The values in this table were calculated, not taken from elsewhere: maximum atomic spin moment and density of states near the Fermi level for 12 crystals that contain copper, from PBEsol runs in GPAW 26.7.0. Before these runs, the structures had already been relaxed with PBE.

| crystal | structure | max. spin moment of an atom (μB) | DOS within 0.2 eV of the Fermi level (states/eV per atom) |
|---|---|---|---|
| MnCu2SnS4 | I-42m | 3.98 | 0.1 |
| MnCoCu3Pd3 | P-4m2 | 3.79 | 1.1 |
| FeCuSe2 | P3m1 | 3.05 | 1.0 |
| YFeCu | Imma | 1.76 | 1.2 |
| Co3Cu | Cu3Au type | 1.73 | 1.1 |
| Co2CuAg | P3m1 | 1.71 | 0.6 |
| CoNiCu2 | P2/m | 1.67 | 1.1 |
| CoCu2 | fluorite | 1.55 | 1.7 |
| CeCuAgGe2 | I-4m2 | 0.67 | 1.5 |
| NiCu2Ir | P3m1 | 0.66 | 1.1 |
| TiCoCu2 | Pmmm | 0.57 | 0.6 |
| ZnCuO2 | P-4m2 | 0.49 | 0.7 |

The density of states near the Fermi level ranged from 0.1 states/eV per atom for MnCu2SnS4 up to 1.7 states/eV per atom for CoCu2. The maximum atomic spin moment did not follow the density of states near the Fermi level in any clear way here. These results said nothing about whether each crystal can actually be made. Some of them exist only on paper.